The densities of states near the Fermi level listed here for 14 crystals of space group Pmmm are calculated values (PBE, FLEUR). All crystal structures had been relaxed with PBEsol before these calculations. Unlike the other columns, the mean atomic mass is fixed by the formula alone.

<table>
<tr><th>crystal</th><th>DOS within 0.2 eV of the Fermi level (states/eV per atom)</th><th>mean atomic mass (u)</th></tr>
<tr><td>LiYAgP2</td><td>0.377</td><td>53.1</td></tr>
<tr><td>Re7W</td><td>0.804</td><td>185.9</td></tr>
<tr><td>HfNi2W</td><td>0.960</td><td>119.9</td></tr>
<tr><td>Na6CS</td><td>0.302</td><td>22.8</td></tr>
<tr><td>Zr3HfSi4</td><td>0.458</td><td>70.6</td></tr>
<tr><td>TiVSi2</td><td>0.690</td><td>38.7</td></tr>
<tr><td>Zr2HfTaSi4</td><td>0.493</td><td>81.8</td></tr>
<tr><td>Ni3Pd2Pt3</td><td>1.587</td><td>121.8</td></tr>
<tr><td>TiAlCoNi</td><td>0.780</td><td>48.1</td></tr>
<tr><td>Al2GaInNi4</td><td>0.434</td><td>59.2</td></tr>
<tr><td>MnNi5PdPt</td><td>1.446</td><td>81.2</td></tr>
<tr><td>ZrTi3Si4</td><td>0.575</td><td>43.4</td></tr>
<tr><td>Ru3Mo</td><td>0.962</td><td>99.8</td></tr>
<tr><td>Ti2TaPdSi4</td><td>0.690</td><td>61.9</td></tr>
</table>

No crystal in the table exceeds Ni3Pd2Pt3 in density of states near the Fermi level (1.587 states/eV per atom), and none falls below Na6CS (0.302 states/eV per atom). In this table, a higher density of states near the Fermi level usually comes with a higher mean atomic mass.

Not every pair fits. Although the density of states near the Fermi level of TiVSi2 is higher than that of Al2GaInNi4 (0.690 states/eV per atom, 0.434 states/eV per atom), its mean atomic mass, 38.7 u, is lower than the 59.2 u of Al2GaInNi4. Averaged over the 3 crystals that contain palladium, the density of states near the Fermi level is 1.241 states/eV per atom, against 0.621 states/eV per atom for the rest.